We calculated the volume per atom and formation energy of 8 crystals of space group P-6m2. The method was PBEsol, and the program was GPAW. The results fill the table below. The mean atomic mass is not a calculated result. It follows directly from each formula.

```
crystal,volume per atom (Å³),mean atomic mass (u),formation energy (eV/atom)
MgGeN2,11.0,31,-0.232
ZnCu6Ge,12.1,65,-0.060
Fe2CoPt,12.4,91,0.068
InNi4Ge,12.4,70,-0.169
Ni2AuSn,16.1,108,-0.002
Ca3TaAs2C,22.2,66,-0.332
In7Sn,25.6,115,0.017
BaLu2Hf,29.5,166,0.235
```

Sort the crystals by mean atomic mass, and the volume per atom mostly climbs along with it. The tendency does not hold for Fe2CoPt and Ca3TaAs2C. With 91 u against 66 u, Fe2CoPt has the higher mean atomic mass, but with 12.4 Å³ against 22.2 Å³, its volume per atom is smaller. On average, the volume per atom is 11.8 Å³ for the 3 crystals that contain germanium, and 21.2 Å³ for the others. ZnCu6Ge and Ca3TaAs2C nearly match in mean atomic mass (65 u and 66 u). Their volume per atom values, 12.1 Å³ and 22.2 Å³, are far apart.